Bulk modulus, lattice parameter b, lattice parameter c and mean nearest-neighbour distance in crystals of space group Cmmm, calculated values

This table covers 6 crystals of space group Cmmm. It shows the bulk modulus, lattice parameter b, lattice parameter c and mean nearest-neighbour distance of each. The values were computed with revPBE, using SIESTA 5.4.2.

| crystal | bulk modulus (GPa) | b (Å) | c (Å) | mean nearest-neighbour distance (Å) |
|---|---|---|---|---|
| TaNb | 182 | 4.7170 | 4.70 | 2.8831 |
| NbW | 235 | 4.5870 | 4.60 | 2.8122 |
| WMo | 283 | 4.5030 | 4.51 | 2.7568 |
| MgZnF4 | 90 | 6.8352 | 3.20 | 2.0682 |
| TaIrO4 | 243 | 6.6757 | 3.17 | 2.0202 |
| HfGeO4 | 190 | 6.7725 | 3.11 | 1.9863 |

The bulk modulus ranges from 90 GPa to 283 GPa. The low end is MgZnF4. The high end is WMo. The lattice parameter b mostly falls as the bulk modulus grows. A few crystals may break this pattern. Compare TaIrO4 with TaNb. The bulk modulus is higher for TaIrO4, at 243 GPa against 182 GPa. The lattice parameter b of TaIrO4, 6.6757 Å, is nevertheless larger than that of TaNb, 4.7170 Å.